Results for crystals of two elements: minimum direct gaps

Entries: 11 crystals of two elements. Columns: minimum direct gaps, as calculated with mBJ in VASP 6.6.1. Geometries come from an earlier relaxation with LDA. Unlike the other columns, the mean atomic mass needs no calculation: the formula fixes it.

| crystal | minimum direct gap (eV) | mean atomic mass (u) |
|---|---|---|
| ZrO2 (P2_1/c) | 4.81 | 41.07 |
| Al2O3 (C2/m) | 7.02 | 20.39 |
| Al2O3 (R3m) | 6.31 | 20.39 |
| AlN (wurtzite) | 5.51 | 20.49 |
| Al2O3 (R-3) | 8.06 | 20.39 |
| Al2O3 (R-3c) | 8.14 | 20.39 |
| CO2 (Fd-3m) | 5.18 | 14.67 |
| ZnSe (zinc blende) | 2.99 | 72.18 |
| Sn3N4 (P31c) | 1.67 | 58.88 |
| Si7Ge (R3m) | 2.03 | 33.65 |
| Ga2Te3 (Cc) | 1.10 | 104.45 |

Of all entries, Al2O3 (R-3c) has the largest minimum direct gap at 8.14 eV, while Ga2Te3 has the smallest at 1.10 eV. Crystals with a higher mean atomic mass mostly have a smaller minimum direct gap. Not every pair follows this. For Al2O3 (C2/m) the mean atomic mass is 20.39 u, for CO2 it is 14.67 u, yet the minimum direct gap of Al2O3 (C2/m), at 7.02 eV, is larger than the 5.18 eV of CO2. Averaged over the 5 crystals that contain aluminium, the minimum direct gap is 7.01 eV, against 2.96 eV for the remaining ones.